The work function, surface energy and density of states near the Fermi level given here for 14 films that contain indium were calculated, with PBEsol as the method and Quantum ESPRESSO as the code.

```
crystal,crystal structure,film,work function (eV),surface energy (J/m²),DOS within 0.2 eV of the Fermi level (states/eV per atom)
In2Bi(11-20),P-6m2,10.9 Å,4.07,0.39,0.473
InAuSb2(11-20),P3m1,4.3 Å,4.85,0.40,0.768
In2Cd(001),C2/m,22.8 Å,4.06,0.41,0.439
InSn(100),C2/m,10.8 Å,3.96,0.42,0.471
In2AuSb2(001),P2/c,11.4 Å,4.31,0.48,0.344
In5Sn(010),C2/m,5.1 Å,3.99,0.50,0.498
InAg(11-20),WC type,7.9 Å,4.12,0.56,0.331
In4NiAg(100),I422,13.3 Å,4.03,0.71,0.471
Ca2In(010),Pnma,10.6 Å,3.17,0.73,0.929
InN(001),rock salt,7.0 Å,4.32,0.93,0.128
InPd(110),CsCl type,13.8 Å,4.62,0.96,0.417
In2Pt(110),antifluorite,9.0 Å,4.43,1.01,0.389
InPd2Sb(100),Pmn2_1,5.9 Å,4.56,1.15,0.557
Ti3In(0001),P6_3/mmc,4.7 Å,4.33,1.80,2.208
```

At the top of the range in density of states near the Fermi level sits Ti3In(0001) with 2.208 states/eV per atom, and at the bottom InN(001) with 0.128 states/eV per atom. No clear tendency links the work function to the density of states near the Fermi level in this table. Although the work function of InN(001) (4.32 eV) is close to that of Ti3In(0001) (4.33 eV), their density of states near the Fermi level differs clearly, 0.128 states/eV per atom for InN(001) and 2.208 states/eV per atom for Ti3In(0001).